The maximum zone-centre phonon frequency without LO shift, formation energy, Fermi velocity and mean nearest-neighbour distance of 12 crystals of space group P4/mmm were computed with VASP, using PBEsol, and are shown in the following table.

| crystal | max. phonon at Γ, no LO shift (cm⁻¹) | formation energy (eV/atom) | mean Fermi velocity (×10⁵ m/s) | mean nearest-neighbour distance (Å) |
|---|---|---|---|---|
| SrMg2In | 215.8 | -0.1062 | 6.854 | 3.19 |
| AgHg2N | 542.7 | 0.8329 | 6.522 | 2.26 |
| CuPt2W | 221.3 | -0.2806 | 5.925 | 2.68 |
| HgPbTe2 | 102.9 | -0.1703 | 5.784 | 3.11 |
| TiTaIr2 | 288.6 | -0.7318 | 4.174 | 2.68 |
| Mn2NiPt | 279.6 | -0.0940 | 3.909 | 2.60 |
| IrRuSi2 | 419.5 | -0.5237 | 3.464 | 2.55 |
| Sc2ZnSi | 277.7 | -0.5048 | 2.933 | 2.83 |
| Ta2CoRu | 166.8 | -0.1927 | 2.814 | 2.65 |
| Ti2NiRh | 303.5 | -0.5607 | 2.720 | 2.60 |
| SrLiO2 | 535.8 | -1.9614 | 2.401 | 2.11 |
| NaLiO2 | 433.3 | -0.6420 | 1.191 | 2.22 |

The highest Fermi velocity in the table belongs to SrMg2In, at 6.854 ×10⁵ m/s. The lowest belongs to NaLiO2, at 1.191 ×10⁵ m/s. If one sorts the crystals by formation energy, the Fermi velocity mostly increases along with it: a higher formation energy tends to come with a higher Fermi velocity. Compare Ta2CoRu with TiTaIr2. The formation energy of Ta2CoRu is higher (-0.1927 eV/atom against -0.7318 eV/atom), while its Fermi velocity is lower (2.814 ×10⁵ m/s against 4.174 ×10⁵ m/s), contrary to the tendency.